# Crystals that contain rhodium: density, mean nearest-neighbour distance, density of states near the Fermi level and formation energy

For 10 crystals that contain rhodium, the density, mean nearest-neighbour distance, density of states near the Fermi level and formation energy were calculated with SCAN, using VASP, and the results are collected in the following table.

| crystal | density (g/cm³) | mean nearest-neighbour distance (Å) | DOS within 0.2 eV of the Fermi level (states/eV per atom) | formation energy (eV/atom) |
|---|---|---|---|---|
| NbAl5Rh4 (P4/mmm) | 7.772 | 2.5821 | 0.28 | −1.14 |
| PtRhSi (half-Heusler) | 12.515 | 2.4131 | 0.29 | −0.99 |
| TiAl5Rh (P4/mmm) | 4.288 | 2.5667 | 0.36 | −0.65 |
| NbRh3 (Cu3Au type) | 11.625 | 2.7271 | 0.49 | −0.57 |
| Al2NiRh (Heusler) | 7.232 | 2.5237 | 0.58 | −1.01 |
| Hf2Al3Rh (R-3m) | 9.153 | 2.6956 | 0.69 | −0.77 |
| TaRh (P4/nmm) | 14.919 | 2.5941 | 0.75 | −0.47 |
| TiRh3 (Cu3Au type) | 10.807 | 2.6857 | 0.85 | −0.71 |
| AgRhRu2 (P3m1) | 12.075 | 2.5945 | 1.00 | 0.16 |
| RhIr (R-3m) | 18.146 | 2.6691 | 1.01 | −0.04 |

In general, a higher density of states near the Fermi level goes together with a higher formation energy. Not every pair follows this pattern. For Al2NiRh the density of states near the Fermi level is 0.58 states/eV per atom and for TiAl5Rh it is 0.36 states/eV per atom, so Al2NiRh has the higher density of states near the Fermi level, yet the formation energy of Al2NiRh, −1.01 eV/atom, is lower than the −0.65 eV/atom of TiAl5Rh. The tendency is also not followed by Hf2Al3Rh and NbRh3. In this pair it is Hf2Al3Rh that has the higher density of states near the Fermi level, at 0.69 states/eV per atom compared with 0.49 states/eV per atom for NbRh3. Its formation energy, however, is lower, amounting to −0.77 eV/atom as against −0.57 eV/atom.